# Calculated elastic constant C12, entropy at 298 K, Poisson's ratio and Young's modulus of crystals of the CsCl type

Calculations with PET-OMAD-S, performed in UPET 0.3.1, provide the elastic constant C12, entropy at 298 K, Poisson's ratio and Young's modulus of 13 crystals of the CsCl type, which are shown in the table.

```
crystal,C12 (GPa),entropy at 298 K (J/(K·mol of atoms)),Poisson's ratio,Young's modulus (GPa)
BePd,142,24.2,0.33,177.3
NbMo,142,30.4,0.37,155.7
VMo,152,27.0,0.39,141.6
LuZn,58,44.6,0.28,95.3
CaCd,29,44.3,0.27,50.3
SrMg,16,43.6,0.25,29.6
YZn,47,42.4,0.28,77.7
MgSc,43,32.1,0.29,59.6
TaMo,165,33.8,0.39,147.5
MgTl,31,47.9,0.37,28.7
MnSi,191,20.7,0.31,261.7
TlHg,32,67.9,0.46,8.1
LuPd,79,49.1,0.35,93.1
```

The elastic constant C12 and the Young's modulus tend to rise together: most crystals with a higher elastic constant C12 also have a higher Young's modulus. Not every pair follows this rule. With 165 GPa against 142 GPa, TaMo has a higher elastic constant C12 than BePd, but its Young's modulus is lower: 147.5 GPa compared with 177.3 GPa. The values of elastic constant C12 span the interval between SrMg, at 16 GPa, and MnSi, at 191 GPa.